Minimum direct gap and mean nearest-neighbour distance of sheets that contain hafnium

Using CP2K with PBE, the minimum direct gap and mean nearest-neighbour distance were calculated for 12 sheets that contain hafnium. The table below shows what came out.

| crystal | minimum direct gap (eV) | mean nearest-neighbour distance (Å) |
|---|---|---|
| HfS3 | 1.23 | 2.3410 |
| Hf4TeSe4S3 | 0.61 | 2.6152 |
| HfSn3Se4S4 | 0.79 | 2.6470 |
| HfPtS4 | 1.15 | 2.4573 |
| Hf2BrN2F | 2.52 | 2.2857 |
| Hf4BrN4Cl3 | 2.30 | 2.2923 |
| Hf2BrN2Cl | 2.49 | 2.3531 |
| HfSnSeS3 | 0.16 | 2.5849 |
| Zr2HfSe6 | 1.26 | 2.6924 |
| Hf2IBrN2 | 2.31 | 2.4147 |
| Hf2SeS3 | 1.06 | 2.5654 |
| Hf2Se3S | 0.79 | 2.6101 |

As a rule, crystals with a larger minimum direct gap have a smaller mean nearest-neighbour distance, though the rule does not hold in every case. We can see an exception when we compare Zr2HfSe6 with HfSnSeS3. Zr2HfSe6 has the larger minimum direct gap (1.26 eV against 0.16 eV), and yet its mean nearest-neighbour distance of 2.6924 Å is larger than the 2.5849 Å of HfSnSeS3. Among these crystals, the minimum direct gap is largest for Hf2BrN2F, where it reaches 2.52 eV. It is smallest for HfSnSeS3, at 0.16 eV.